Electron affinity and minimum direct gap in a set of films with (010) faces

I used VASP 6.6.1 with LDA to calculate the electron affinity and minimum direct gap of 8 films with (010) faces, and the table lists the results. The geometry of each crystal comes from a prior relaxation with HSE06.

\begin{tabular}{lrrrr}
\hline
crystal & crystal structure & film & electron affinity (eV) & minimum direct gap (eV) \\
\hline
Pb2TeSe(010) & C2/m & 17.8 Å & 4.271 & 0.7 \\
Ag2SnTe2Se(010) & Cmc2\_1 & 6.7 Å & 4.636 & 0.9 \\
SnPb4TeSe4(010) & R3m & 8.7 Å & 3.913 & 0.9 \\
Ga2O3(010) & Pbcn & 7.5 Å & 5.896 & 1.0 \\
SrS3(010) & Aea2 & 16.1 Å & 3.928 & 1.1 \\
SrW2O6(010) & C2/m & 13.2 Å & 4.915 & 1.5 \\
Mg2CdSeS2(010) & Cmc2\_1 & 10.7 Å & 4.117 & 2.2 \\
SiGeN2O(010) & Cc & 8.5 Å & 4.422 & 2.5 \\
\hline
\end{tabular}

The minimum direct gap ranges from 0.7 eV for Pb2TeSe(010) to 2.5 eV for SiGeN2O(010). The minimum direct gap does not follow the electron affinity in any evident way here. The mean minimum direct gap is 0.8 eV for the 3 crystals that contain tellurium and 1.7 eV for the others.